For 13 films that contain phosphorus we computed the electron affinity, band gap and ionisation energy with HSE06 in the unnamed plane-wave code, and the results are collected in the table. The crystal structures were relaxed beforehand with PBEsol, a different method from the one used for these values.

| crystal | crystal structure | film | electron affinity (eV) | band gap (eV) | ionisation energy (eV) |
|---|---|---|---|---|---|
| AlP(110) | zinc blende | 7.7 Å | 4.217 | 2.10 | 6.32 |
| MgZnBeP2(11-20) | – | 8 Å, Be at the surface | 3.449 | 1.92 | 5.36 |
| Ga5AsP4(11-20) | R3m | 7.8 Å | 3.910 | 1.80 | 5.71 |
| GaP(110) | zinc blende | 21.1 Å | 4.064 | 1.71 | 5.77 |
| In2AsP(11-20) | R3m | 10.6 Å | 3.880 | 1.53 | 5.41 |
| In6PN5(10-10) | P31m | 5.5 Å | 4.027 | 1.47 | 5.50 |
| La5As4P(100) | Immm | 4.3 Å | 2.267 | 1.43 | 3.70 |
| In5As3P2(110) | – | 11 Å, P at the surface | 4.081 | 1.31 | 5.39 |
| B2PN(11-20) | P3m1 | 10.1 Å | 3.684 | 1.25 | 4.93 |
| Al3In2P5(100) | Imm2 | 6.0 Å | 4.728 | 1.24 | 5.97 |
| Sr2ZnAsP(100) | Cmc2_1 | 4.2 Å | 2.194 | 0.85 | 3.05 |
| Rh4As3PTe4(001) | – | 12 Å, P at the surface | 4.602 | 0.51 | 5.11 |
| Sr3P2(10-10) | P-3m1 | 13.2 Å | 3.291 | 0.37 | 3.66 |

Among these crystals, Sr2ZnAsP(100) has the smallest electron affinity, 2.194 eV, while Al3In2P5(100) has the largest electron affinity, 4.728 eV. Crystals with a higher ionisation energy tend to have a larger electron affinity as well, though this is not a strict rule. An example that breaks the trend is Ga5AsP4(11-20), which has a higher ionisation energy than Rh4As3PTe4(001) (5.71 eV and 5.11 eV) but an electron affinity that is smaller (3.910 eV and 4.602 eV).